Density of states near the Fermi level and Fermi velocity of elemental crystals

The following table gives calculated density of states near the Fermi level and Fermi velocity for 7 elemental crystals. The calculations used AM05+SOC and were carried out with Elk. Before the present calculations, each structure was relaxed with PBEsol.

| crystal | DOS within 0.2 eV of the Fermi level (states/eV per atom) | mean Fermi velocity (×10⁵ m/s) |
|---|---|---|
| Si (Pm-3m) | 0.417 | 13.25 |
| Ge (Pm-3m) | 0.464 | 14.14 |
| Sb (Pm-3m) | 0.495 | 15.34 |
| Sn (Pm-3m) | 0.528 | 13.41 |
| Zr (hcp) | 1.105 | 2.86 |
| Sc (hcp) | 1.942 | 2.36 |
| Gd (hcp) | 3.471 | 1.08 |

Gd shows the highest density of states near the Fermi level in the set, 3.471 states/eV per atom, while Si shows the lowest, 0.417 states/eV per atom. Across the table, the Fermi velocity mostly falls as the density of states near the Fermi level rises, though not in every case. One case that departs from this is Sb, whose density of states near the Fermi level of 0.495 states/eV per atom exceeds the 0.417 states/eV per atom of Si, while its Fermi velocity of 15.34 ×10⁵ m/s is higher than the 13.25 ×10⁵ m/s of Si.